Results: density and lattice parameter c for crystals of space group P4/m that contain oxygen

This table holds the density and lattice parameter c of 7 crystals of space group P4/m that contain oxygen, calculated with PET-OMAD-S in UPET 0.3.1.

| crystal | density (g/cm³) | c (Å) |
|---|---|---|
| Li2TaPO6 | 5.63 | 3.81 |
| Li2TaVO6 | 5.47 | 3.83 |
| Li2TaAsO6 | 5.88 | 3.84 |
| Li2WSnO6 | 6.09 | 3.89 |
| Li2TaNbO6 | 5.66 | 3.91 |
| Li2TaSbO6 | 6.09 | 3.92 |
| Sr2NbWO6 | 7.14 | 3.99 |

On the whole, the lattice parameter c is larger where the density is higher. One pair that does not fit is Li2TaPO6 (density 5.63 g/cm³, lattice parameter c 3.81 Å) and Li2TaVO6 (density 5.47 g/cm³, lattice parameter c 3.83 Å). The density of Li2TaPO6 is higher, and still its lattice parameter c is smaller.